Calculations with PBE in the unnamed plane-wave code supplied the volume per atom and density of the 15 crystals of three elements shown in the table. The mean atomic mass is given by the composition alone and requires no calculation of the crystal.

```
crystal          structure  volume per atom (Å³)  mean atomic mass (u)  density (g/cm³)
HgPbH3    cubic perovskite                 15.83                  82.2             8.62
GaBiSe3             I4/mcm                 24.77                 103.1             6.91
GaPtSe3   cubic perovskite                 25.45                 100.3             6.55
PtICl                 P3m1                 30.62                 119.1             6.46
HfTi4Si             P4/mmm                 19.41                  66.3             5.68
Mg3CdSe4            I4/mmm                 21.67                  62.7             4.80
GaInO               P4/mmm                 23.45                  66.8             4.73
KHf2O2              P6/mmm                 30.76                  85.6             4.62
WSiB4                F-43m                 15.49                  42.5             4.56
ZnBe3Se4              Pmm2                 18.78                  51.0             4.51
BaY3Si               Pm-3m                 35.56                  86.4             4.04
In2SiS5               Cmcm                 23.47                  52.3             3.70
Ca2SnN              P4/mmm                 26.72                  53.2             3.31
Mg2Si3N              P-3m1                 15.26                  24.5             2.66
Li3Be4P             P6/mmm                 14.76                  11.0             1.24
```

A larger volume per atom tends to go with a higher mean atomic mass, although not in every case. In2SiS5 has a larger volume per atom than HgPbH3 (23.47 Å³ against 15.83 Å³), yet its mean atomic mass is lower, at 52.3 u against 82.2 u. Of all entries, the largest volume per atom belongs to BaY3Si (35.56 Å³) and the smallest volume per atom to Li3Be4P (14.76 Å³).